The electron affinity and ionisation energy of films that contain oxygen

The table below lists the electron affinity and ionisation energy of 6 films that contain oxygen, all calculated with LDA in CP2K. These calculations start from structures that had already been relaxed, using r2SCAN rather than the method applied here.

| crystal | crystal structure | film | electron affinity (eV) | ionisation energy (eV) |
|---|---|---|---|---|
| ScOF(010) | P2_1/c | 5.1 Å | 1.356 | 4.2 |
| NaMoO2(11-20) | R-3m | 5.6 Å | 2.435 | 2.5 |
| Al2O3(11-20) | R3m | 4.5 Å | 3.733 | 6.6 |
| V2Mn2O7(010) | C2/m | 12.8 Å | 4.705 | 5.2 |
| ZnSnO3(0001) | R-3 | 9.4 Å | 5.278 | 7.2 |
| Ag2O3(110) | Fdd2 | 12.1 Å | 6.517 | 6.6 |

The electron affinity ranges from 1.356 eV for ScOF(010) up to 6.517 eV for Ag2O3(110). The electron affinity and the ionisation energy are broadly linked, in that crystals with a larger electron affinity mostly show a higher ionisation energy. The tendency does not hold everywhere. Compared with ScOF(010), NaMoO2(11-20) has a larger electron affinity (2.435 eV against 1.356 eV) but a lower ionisation energy (2.5 eV against 4.2 eV).